## Net spin moment per atom and formation energy calculated for crystals of space group Cmm2

In this example, 13 crystals of space group Cmm2 are compared. Their net spin moment per atom and formation energy were calculated with PBEsol, using GPAW.

| crystal | net moment per atom (μB) | formation energy (eV/atom) |
|---|---|---|
| Hf2TiNbO8 | 0.1 | -3.151 |
| TiNbV2Se8 | 0.2 | -0.695 |
| TaIr2RuO8 | 0.0 | -1.425 |
| HfCo5NiGe6 | 0.0 | -0.394 |
| Co5Ir3 | 0.9 | 0.050 |
| Fe3Co2Ni2W | 1.0 | 0.002 |
| Co13Rh3 | 1.4 | 0.034 |
| FeCo2Ni2W3 | 0.3 | 0.024 |
| Li2VSeS | 0.5 | -0.805 |
| MnW | 0.6 | 0.147 |
| Al5Co3Cu4 | 0.2 | -0.014 |
| Nb2VWO8 | 0.2 | -2.438 |
| HfTi2WO8 | 0.1 | -2.859 |

- When the mean net spin moment per atom is taken separately, 0.1 μB is obtained for the 4 crystals that contain oxygen and 0.6 μB for the others.
- In general, the formation energy tends to be higher where the net spin moment per atom is larger. This is a tendency, not a strict rule.
- The trend does not hold everywhere. Compared with HfCo5NiGe6, Nb2VWO8 has a larger net spin moment per atom (0.2 μB against 0.0 μB), but its formation energy is lower (-2.438 eV/atom against -0.394 eV/atom).